Crystals that contain carbon compared by band gaps

Using VASP with PBEsol+U, we calculated the band gaps of 8 crystals that contain carbon. Here are the numbers. The geometries come from an earlier relaxation with PBEsol. The mean atomic mass column is derived from the formula alone and is not part of the computed results.

```json
[
  {"crystal": "ZnCdC2O6", "structure": "R-3", "mean atomic mass (u)": 29.78, "band gap (eV)": 3.5},
  {"crystal": "Gd2C", "structure": "R-3m", "mean atomic mass (u)": 108.84, "band gap (eV)": 0.0},
  {"crystal": "Ti2CO", "structure": "R-3m", "mean atomic mass (u)": 30.94, "band gap (eV)": 0.0},
  {"crystal": "CdFeC2O6", "structure": "R-3", "mean atomic mass (u)": 28.83, "band gap (eV)": 0.0},
  {"crystal": "ZnCO3", "structure": "R-3c", "mean atomic mass (u)": 25.08, "band gap (eV)": 3.9},
  {"crystal": "Ti4In2CO", "structure": "P-3m1", "mean atomic mass (u)": 56.14, "band gap (eV)": 0.0},
  {"crystal": "CaCdC2O6", "structure": "R-3", "mean atomic mass (u)": 27.25, "band gap (eV)": 3.6},
  {"crystal": "MgCdC2O6", "structure": "R-3", "mean atomic mass (u)": 25.67, "band gap (eV)": 3.7}
]
```

On the whole, the band gap goes down as the mean atomic mass goes up: where the mean atomic mass is higher, the band gap is mostly smaller. One exception is ZnCdC2O6 compared with CdFeC2O6: ZnCdC2O6 has the higher mean atomic mass of the two (29.78 u against 28.83 u), yet its band gap is larger (3.5 eV against 0.0 eV). On average, the band gap is 2.7 eV for the 4 crystals that contain cadmium and 1.0 eV for all others.